### Computed densities of states near the Fermi level: crystals of space group P4/mmm

For 12 crystals of space group P4/mmm, densities of states near the Fermi level were calculated with LDA, using GPAW. Structures had been relaxed with r2SCAN before these calculations. Mean atomic mass is fixed by the formula, so it is not a result of these calculations.

| crystal | DOS within 0.2 eV of the Fermi level (states/eV per atom) | mean atomic mass (u) |
|---|---|---|
| TiTa2Mo3 | 1.123 | 116.27 |
| Zr3AlIn2 | 0.768 | 88.38 |
| GaSb | 0.537 | 95.74 |
| ZrHfCo4Si4 | 0.531 | 61.78 |
| Sr2ZrRuO6 | 0.499 | 46.35 |
| Al5Pt | 0.394 | 55.00 |
| Ga2TeS | 0.355 | 74.78 |
| ZnCuH2 | 0.237 | 32.74 |
| Na4MnSN2 | 0.227 | 25.87 |
| ZnAgH2 | 0.170 | 43.82 |
| ZnAuH2 | 0.140 | 66.09 |
| Na2TiMoO6 | 0.082 | 28.58 |

A higher mean atomic mass is mostly found in crystals whose density of states near the Fermi level is higher. An exception: Sr2ZrRuO6 has a higher density of states near the Fermi level than ZnAuH2 (0.499 states/eV per atom against 0.140 states/eV per atom), while its mean atomic mass is lower (46.35 u against 66.09 u).

Down one group the density of states near the Fermi level falls steadily, as the series ZnCuH2 0.237 states/eV per atom, ZnAgH2 0.170 states/eV per atom, ZnAuH2 0.140 states/eV per atom shows. The 3 crystals that contain hydrogen have a mean density of states near the Fermi level of 0.182 states/eV per atom, the others one of 0.502 states/eV per atom. Density of states near the Fermi level ranges from 0.082 states/eV per atom for Na2TiMoO6 to 1.123 states/eV per atom for TiTa2Mo3.